### A table of band gap, effective electron mass and volume per atom for crystals that contain oxygen

All of the numbers in the following table come from calculations with PBEsol, run in VASP. They give the band gap, effective electron mass and volume per atom of 7 crystals that contain oxygen.

```
crystal	structure	band gap (eV)	electron mass (mₑ)	volume per atom (Å³)
HfTiSn2Pb4O12	I4mm	2.214	0.38	13.44
Ba2LiScO4	P4/mmm	1.796	0.51	16.88
NaLi3B4O8	P1	4.839	0.62	10.43
ScAlIn2O6	Cm	2.198	0.30	11.83
Na2CdSiO4	C222_1	2.446	0.43	14.24
V2Zn2O7	C2/m	1.892	1.35	12.03
Hf2SiGeO8	P3m1	3.769	0.60	23.55
```

Reading down the column, we find that the volume per atom is largest for Hf2SiGeO8, at 23.55 Å³, and smallest for NaLi3B4O8, at 10.43 Å³. For these crystals, the band gap varies without any clear link to the volume per atom. Keep in mind that this kind of calculation does not show whether all of these crystals can be made. Some of them are known only from theory.